The table lists the maximum shift of a host atom and defect formation energy of 14 point defects in crystals that contain selenium, calculated with rev-vdW-DF2 in VASP.

| crystal | crystal structure | defect | max. shift of a host atom (Å) | defect formation energy (eV) |
|---|---|---|---|---|
| WMoSe3S | P3m1 | Mo-on-W antisite, cell of 24 atoms | 0.006 | -0.41 |
| Hf2TiSe6 | C2/m | Se interstitial, cell of 28 atoms | 1.204 | 1.59 |
| MoSeS | P6_3mc | Mo-on-S antisite, cell of 24 atoms | 0.080 | 5.47 |
| W2Mo2Te3Se5 | P3m1 | Se vacancy (site 4 of 5), cell of 35 atoms | 0.062 | 3.45 |
| SnPbTeSe | P4/nmm | Sn vacancy, cell of 31 atoms | 0.124 | 1.08 |
| PtSn2Se5S | P3m1 | Se-on-Sn antisite (site 1 of 2), cell of 36 atoms | 0.038 | 1.36 |
| WMoTeSe3 | P3m1 | Mo-on-Te antisite (next to 3 W), cell of 36 atoms | 0.189 | 3.59 |
| ZrWSeS3 | P3m1 | S-on-Se antisite, cell of 24 atoms | 0.226 | -0.66 |
| PtTeSe | P-3m1 | Te-on-Se antisite, cell of 24 atoms | 0.116 | -0.05 |
| ZrHfSe4 | P-3m1 | Se vacancy (next to 3 Zr), +1.5% biaxial strain in the (0001) plane, cell of 23 atoms | 0.080 | 3.46 |
| Nb2WMoSe8 | Pmm2 | Nb vacancy (site 1 of 2), cell of 23 atoms | 0.491 | 4.85 |
| NbWSe4 | P-6m2 | Se vacancy (next to 3 W), cell of 23 atoms | 0.082 | 3.44 |
| Mo4Se7S | P3m1 | Mo vacancy (site 2 of 4), cell of 35 atoms | 0.028 | 5.21 |
| Ge2SnTe2Se | P3m1 | Te-on-Ge antisite (next to 6 Te), cell of 24 atoms | 0.205 | 1.43 |

No clear relation between the maximum shift of a host atom and the defect formation energy is found in this table. The maximum shift of a host atom is largest for the Se interstitial in Hf2TiSe6, with 1.204 Å, and smallest for the Mo-on-W antisite in WMoSe3S, with 0.006 Å. The energies listed are for neutral defects, with the pure elements as the source and sink of atoms.